# Crystals of three elements: volume per atom and density

The table lists the volume per atom and density of 16 crystals of three elements, as calculated with PBE in VASP 6.6.1. Values of the mean atomic mass derive from the formula rather than from the calculations.

| crystal | volume per atom (Å³) | mean atomic mass (u) | density (g/cm³) |
|---|---|---|---|
| TiNbTe3 (cubic perovskite) | 28.5 | 105 | 6.1 |
| Si2BiTe2 (P6/mmm) | 27.3 | 104 | 6.3 |
| TaWC2 (Cmmm) | 14.2 | 97 | 11.3 |
| Nd2GeB (P-3m1) | 24.5 | 93 | 6.3 |
| LaRhGe3 (I4mm) | 20.2 | 92 | 7.5 |
| GaIn3As4 (Im-3m) | 22.1 | 89 | 6.7 |
| TaW2N4 (C2/m) | 10.9 | 86 | 13.2 |
| InPtCl3 (cubic perovskite) | 24.7 | 83 | 5.6 |
| Al5InSb6 (C2) | 31.2 | 82 | 4.3 |
| Sb2As2C (P-6m2) | 25.3 | 81 | 5.3 |
| Ta2AlN3 (P-6) | 11.0 | 72 | 10.8 |
| BaAgF3 (cubic perovskite) | 19.1 | 60 | 5.3 |
| Al3Pd2Si (P6/mmm) | 28.3 | 54 | 3.2 |
| GaSeS2 (P4/mmm) | 22.8 | 53 | 3.9 |
| Mg2HfO4 (I4/mmm) | 13.0 | 42 | 5.3 |
| Li2ScS2 (R-3m) | 16.2 | 25 | 2.5 |

The density ranges from 2.5 g/cm³ for Li2ScS2 to 13.2 g/cm³ for TaW2N4. A tendency is seen for the density to be higher in crystals whose mean atomic mass is higher. An exception is TiNbTe3: its mean atomic mass is higher than that of TaW2N4 (105 u against 86 u), yet its density is lower (6.1 g/cm³ against 13.2 g/cm³). For TiNbTe3, heavier atoms are combined with a lower density than for TaW2N4. The explanation lies in the volume per atom, which is 28.5 Å³ for TiNbTe3 and only 10.9 Å³ for TaW2N4. Crystals that contain tantalum, 3 in number, have a mean density of 11.8 g/cm³. For the others the mean is 5.3 g/cm³.